This section reports calculated Young's modulus, density and maximum zone-centre phonon frequency without LO shift for 11 crystals that contain lead. All values were obtained with PET-OMAD-S as implemented in UPET.

```
crystal         structure  Young's modulus (GPa)  density (g/cm³)  max. phonon at Γ, no LO shift (cm⁻¹)
ZnPbAsP        I2_12_12_1                   57.5              6.3                                 319.7
Zn4SiPb3As8            C2                   62.2              6.3                                 365.4
Pb4Se3S              Pmmm                   59.2              8.2                                 169.3
Si4Ge5Pb            I-4m2                   64.6              4.9                                 386.2
Pb8Te7S              Pmmm                   54.4              8.2                                 139.7
NbRhPb       half-Heusler                  121.3             11.2                                 202.9
WPbSe4             I4_1/a                   26.6              7.0                                 299.0
SnPb4TeSe4            R3m                   59.3              8.0                                 150.4
Si4PbC5              P3m1                  313.4              5.4                                 898.0
Ge11Pb3               R3m                   57.9              6.4                                 261.9
Si5PbN8             F-43m                  427.2              5.8                                1017.3
```

Of the crystals in the table, Si5PbN8 has the highest maximum zone-centre phonon frequency without LO shift at 1017.3 cm⁻¹, and Pb8Te7S the lowest at 139.7 cm⁻¹. There is a general tendency for the density to be lower in crystals with a higher maximum zone-centre phonon frequency without LO shift. One departure from the trend concerns NbRhPb and SnPb4TeSe4. With a maximum zone-centre phonon frequency without LO shift of 202.9 cm⁻¹, NbRhPb lies above SnPb4TeSe4 at 150.4 cm⁻¹, but its density, 11.2 g/cm³, is higher than that of SnPb4TeSe4, 8.0 g/cm³. The comparison of Si5PbN8 with Si4Ge5Pb gives a further counterexample. Here Si5PbN8 has the higher maximum zone-centre phonon frequency without LO shift (1017.3 cm⁻¹ versus 386.2 cm⁻¹), and its density, at 5.8 g/cm³, is nevertheless higher than the value of 4.9 g/cm³ for Si4Ge5Pb. Among the crystals in the table, 4 contain silicon. Their mean maximum zone-centre phonon frequency without LO shift is 666.7 cm⁻¹, while that of the rest is 220.4 cm⁻¹.